**Results for crystals of space group R-3m: minimum optical phonon frequency, Debye temperature and elastic constant C44**

This table collects the minimum optical phonon frequency, Debye temperature and elastic constant C44 of 10 crystals of space group R-3m. The values come from EAM calculations carried out in LAMMPS.

```
crystal,min. optical phonon at Γ (cm⁻¹),elastic Debye temperature (K),C44 (GPa)
AgW3,81.9,340,99.8
Al3Co,114.4,399,41.1
Co2Ni2Pd,68.0,379,58.1
Pd5Pt3,78.7,276,55.0
Fe4Co3,42.9,319,35.2
Ni3Pd,72.8,360,51.3
Ta3Mo2,117.5,320,79.6
CoNi2Cu,94.1,430,64.1
TiMo3,134.4,450,98.6
Ni3Ag2,53.5,279,35.5
```

The minimum optical phonon frequency and the elastic constant C44 broadly increase together across the table. The trend does not hold for Al3Co against Co2Ni2Pd. Although Al3Co has a higher minimum optical phonon frequency, 114.4 cm⁻¹ compared with 68.0 cm⁻¹, its elastic constant C44 of 41.1 GPa is lower than the 58.1 GPa of Co2Ni2Pd. Of all entries, TiMo3 has the highest minimum optical phonon frequency, at 134.4 cm⁻¹. Fe4Co3 has the lowest, at 42.9 cm⁻¹.